### Calculated density of states near the Fermi level and defect formation energy for point defects in crystals that contain platinum

The table lists the density of states near the Fermi level and defect formation energy of 14 point defects in crystals that contain platinum. All values were calculated with PBE in CP2K.

| crystal | crystal structure | defect | DOS within 0.4 eV of the Fermi level (states/eV per atom) | defect formation energy (eV) |
|---|---|---|---|---|
| CdPt2Sn | P-6m2 | Sn-on-Cd antisite, cell of 32 atoms | 0.36 | -0.8 |
| Pt2Si3 | P6_3/mmc | Pt vacancy, cell of 29 atoms | 0.26 | 2.3 |
| Pt2Si | I4/mmm | Pt-on-Si antisite, cell of 24 atoms | 0.41 | 4.7 |
| Co3PtSi3Ge | R3 | Co-on-Pt antisite, cell of 32 atoms | 0.41 | -0.5 |
| NiPtSi | I-4m2 | Ni-on-Si antisite, cell of 24 atoms | 0.55 | 2.4 |
| PtTe | R-3m | Pt interstitial, cell of 29 atoms | 0.47 | 1.2 |
| PtIrW2 | Pmm2 | Pt-on-W antisite (site 2 of 2), cell of 32 atoms | 0.60 | 0.5 |
| Ti4Al7Pt | Pmmm | Ti vacancy (next to 10 Al and 2 Ti), cell of 23 atoms | 0.60 | 2.0 |
| Pt | fcc | Pt interstitial, cell of 28 atoms | 1.39 | 8.3 |
| GaCu6Pt | P4/mmm | Pt vacancy, cell of 31 atoms | 0.34 | 1.5 |
| SrPt2 | cubic Laves | Pt vacancy, cell of 23 atoms | 0.57 | 2.0 |
| Pd3PtGe4 | Pm | H interstitial, cell of 33 atoms | 0.31 | 1.1 |
| Pt4SiGe | Cmmm | Pt-on-Si antisite, cell of 24 atoms | 0.40 | 3.2 |
| PtSb | NiAs type | Pt vacancy, cell of 31 atoms | 0.47 | -0.2 |

The density of states near the Fermi level ranges from 0.26 states/eV per atom for the Pt vacancy in Pt2Si3 to 1.39 states/eV per atom for the Pt interstitial in Pt. The defect formation energy does not predict the density of states near the Fermi level here. No clear tendency is visible.

The defects are neutral. Their energies refer to atoms exchanged with the pure elements.